What follows is a table of Young's modulus, transverse speed of sound, bulk modulus and Poisson's ratio for 8 crystals of two elements, computed with UPET at the PET-OMAD-S level.

| crystal | Young's modulus (GPa) | transverse speed of sound (km/s) | bulk modulus (GPa) | Poisson's ratio |
|---|---|---|---|---|
| AgBr (zinc blende) | 12.1 | 0.88 | 35 | 0.44 |
| CaAg3 (Cu3Au type) | 22.9 | 1.02 | 65 | 0.44 |
| Sr2Ca (C2/c) | 17.9 | 1.67 | 13 | 0.28 |
| CdPt2 (cubic Laves) | 130.0 | 1.70 | 183 | 0.38 |
| RuSb2 (Pnnm) | 178.9 | 2.82 | 116 | 0.24 |
| NbMo2 (I4/mmm) | 212.6 | 2.83 | 224 | 0.34 |
| Al3Cu (Cmmm) | 103.2 | 3.10 | 91 | 0.31 |
| SiC (NiAs type) | 429.1 | 6.62 | 260 | 0.23 |

The transverse speeds of sound and Poisson's ratios in the table broadly move in opposite directions, so that a crystal with a higher transverse speed of sound usually has a lower Poisson's ratio. Set against Sr2Ca, NbMo2 breaks the pattern: with 2.83 km/s its transverse speed of sound is higher than the 1.67 km/s of Sr2Ca, but with 0.34 its Poisson's ratio is higher than the 0.28 of Sr2Ca. RuSb2 and NbMo2 have nearly the same transverse speed of sound, 2.82 km/s and 2.83 km/s, but clearly different Poisson's ratios, 0.24 and 0.34.